**The refractive index, bulk modulus, formation energy and Young's modulus of crystals of two elements**

The table lists 9 crystals of two elements. For each one it gives the refractive index, bulk modulus, formation energy and Young's modulus. All values were calculated with PBE+D3(BJ) in VASP.

| crystal | long-wavelength refractive index | bulk modulus (GPa) | formation energy (eV/atom) | Young's modulus (GPa) |
|---|---|---|---|---|
| BeCl2 (Ibam) | 1.628 | 11 | -1.4803 | 18 |
| SbI3 (P-31m) | 2.764 | 11 | -0.6651 | 16 |
| AsI3 (R-3) | 2.941 | 15 | -0.5247 | 24 |
| SiS2 (Ibam) | 2.070 | 17 | -0.7387 | 20 |
| GaS (P6_3/mmc) | 2.549 | 36 | -0.7233 | 55 |
| V2O5 (Pmmn) | 2.365 | 66 | -2.2541 | 86 |
| SnO2 (P6_3mc) | 2.055 | 69 | -1.5714 | 110 |
| HfO2 (CdI2 type) | 2.008 | 69 | -3.3590 | 103 |
| GaN (zinc blende) | 2.462 | 179 | -0.5622 | 261 |

The formation energy ranges from -3.3590 eV/atom for HfO2 up to -0.5247 eV/atom for AsI3. Sort the crystals by refractive index, and the formation energy mostly climbs along with it. Not every crystal fits. V2O5 has a higher refractive index than BeCl2, 2.365 against 1.628. Yet its formation energy is lower, -2.2541 eV/atom against -1.4803 eV/atom. The 3 crystals that contain oxygen have a mean formation energy of -2.3948 eV/atom. The others average -0.7824 eV/atom.